The following table gives calculated values for the change in volume per atom and maximum atomic spin moment of 16 point defects in crystals that contain silicon. All values come from r2SCAN calculations performed in the unnamed code.

```
crystal,crystal structure,defect,change in volume (%),max. spin moment of an atom (μB)
Si3SnC4,P-43m,"Al-doped, cell of 64 atoms",-0.88,0.0
Si5GeN8,I-4,20% Al,3.10,0.1
BaSi2,Pnma,"Au-doped, cell of 48 atoms",0.15,0.1
ZnSiN2,I-42d,"Li-doped, cell of 32 atoms",-0.09,0.1
SiGe3O8,C2,"Sb-doped, cell of 24 atoms",6.61,0.2
SiO2,C2/c,"Bi-doped, cell of 24 atoms",4.66,0.2
HfSiN2O,P2_1,"Bi-doped, cell of 30 atoms",4.66,0.3
La2Si2O7,P2_1/m,12.5% Bi,1.74,0.3
Si3GeO8,Cmmm,"Nb-doped, cell of 48 atoms",1.99,0.5
Mg2SiO4,P-3m1,"N-doped, cell of 42 atoms",0.67,0.5
Si3N4,P31c,"Re-doped, cell of 28 atoms",3.12,0.5
SiN2,Pa-3,"Co-doped, cell of 48 atoms",0.37,0.8
In2Si2O7,C2/m,"Ag-doped, cell of 33 atoms",0.05,0.8
LiSiBO4,I-4,"Ni-doped, cell of 35 atoms",4.89,1.9
CrCo2Si,Heusler,"As-doped, cell of 32 atoms",0.90,2.1
Fe6Si,R-3m,"Ru-doped, cell of 28 atoms",1.17,2.8
```

In these data the maximum atomic spin moment shows no consistent dependence on the change in volume per atom. Averaged over the 3 crystals that contain germanium, the change in volume per atom is 3.90 %. For the remaining crystals the average is 1.65 %. The extremes of the change in volume per atom in this set are Sb-doped SiGe3O8, at 6.61 %, and Al-doped Si3SnC4, at -0.88 %, the former being the largest and the latter the smallest.